**Minimum optical phonon frequency and longitudinal speed of sound of crystals of space group I4/mmm**

The table lists the minimum optical phonon frequency and longitudinal speed of sound of 8 crystals of space group I4/mmm, calculated with PBEsol in the unnamed plane-wave code.

```
crystal  min. optical phonon at Γ (cm⁻¹)  longitudinal speed of sound (km/s)
AgAuSn                                39                                3.34
Ta8Co                                 87                                4.31
CuPt8                                 97                                4.37
Nb7V                                 108                                5.08
Nb8Ru                                117                                5.51
W3Ge4                                109                                5.55
HfTa3C4                              118                                6.59
MoSi2                                278                                8.64
```

At the extremes of longitudinal speed of sound stand MoSi2 with 8.64 km/s and AgAuSn with 3.34 km/s. The minimum optical phonon frequency mostly rises with the longitudinal speed of sound: a higher longitudinal speed of sound tends to come with a higher minimum optical phonon frequency. W3Ge4 goes against this: its longitudinal speed of sound is higher than that of Nb8Ru (5.55 km/s against 5.51 km/s), yet its minimum optical phonon frequency is lower (109 cm⁻¹ against 117 cm⁻¹).